For 11 films that contain strontium, the ionisation energy and band gap were calculated with HSE06@PBE using GPAW, and the table gives the results. Before these calculations, all structures had been relaxed with r2SCAN.

| crystal | crystal structure | film | ionisation energy (eV) | band gap (eV) |
|---|---|---|---|---|
| Sr3P4(010) | Fdd2 | 8.6 Å | 3.52 | 1.69 |
| Sr3As4(010) | Fdd2 | 13.3 Å | 3.71 | 1.21 |
| SrSnS2(010) | P2_1/c | 5.8 Å | 4.23 | 2.39 |
| SrCaOsH6(110) | F-43m | 7.8 Å | 4.80 | 2.86 |
| SrSnTe2(001) | – | 13 Å, Sn at the surface | 4.99 | 1.08 |
| SrH2(001) | Pnma | 7.2 Å | 5.18 | 4.05 |
| Sr2SeS(110) | P4/mmm | 12.4 Å | 5.22 | 3.43 |
| SrS(110) | rock salt | 4.2 Å | 5.30 | 3.55 |
| SrHBr(100) | P4/nmm | 8.4 Å | 6.14 | 4.84 |
| SrSO3(010) | P2_1/m | 5.3 Å | 6.74 | 5.45 |
| SrZrO3(001) | Pnma | 8.6 Å | 6.96 | 5.24 |

The highest ionisation energy in the table belongs to SrZrO3(001), at 6.96 eV, and the lowest to Sr3P4(010), at 3.52 eV. In most pairs, the crystal with the higher ionisation energy also has the larger band gap. SrSnTe2(001) and Sr3P4(010) run against this tendency: SrSnTe2(001) has the higher ionisation energy (4.99 eV against 3.52 eV), yet its band gap is smaller, 1.08 eV against 1.69 eV.